**Table of mean nearest-neighbour distance, density of states near the Fermi level and work function for films that contain tin**

With r2SCAN in the unnamed code, we calculate the mean nearest-neighbour distance, density of states near the Fermi level and work function of 9 films that contain tin and list them below.

| crystal | crystal structure | film | mean nearest-neighbour distance (Å) | DOS within 0.2 eV of the Fermi level (states/eV per atom) | work function (eV) |
|---|---|---|---|---|---|
| InSnBi(100) | I4mm | 3.6 Å | 3.09 | 0.5 | 4.04 |
| InSn(110) | P4/mmm | 9.4 Å | 3.11 | 0.5 | 4.18 |
| LiNi2Sn(110) | Heusler | 8.5 Å | 2.50 | 0.5 | 4.22 |
| AuSn4(001) | Ccce | 13.0 Å | 2.78 | 0.4 | 4.26 |
| SiGe4Sn3(100) | – | 11 Å, Si at the surface | 2.64 | 0.4 | 4.27 |
| InCu6Sn(001) | – | 10 Å, In at the surface | 2.58 | 0.3 | 4.35 |
| Nb2VSn(010) | Ama2 | 11.0 Å | 2.58 | 1.0 | 4.52 |
| Cu2SnTe3(010) | Imm2 | 19.3 Å | 2.59 | 0.1 | 4.56 |
| Si3Ge2SnC2(11-20) | P3m1 | 5.4 Å | 2.06 | 0.3 | 4.82 |

On the whole, the crystals with the larger mean nearest-neighbour distance have the smaller work function. Compare Cu2SnTe3(010) and LiNi2Sn(110). The mean nearest-neighbour distance of Cu2SnTe3(010) is larger, 2.59 Å against 2.50 Å, but its work function is larger: 4.56 eV against 4.22 eV. The mean nearest-neighbour distance is largest for InSn(110) and smallest for Si3Ge2SnC2(11-20): 3.11 Å against 2.06 Å.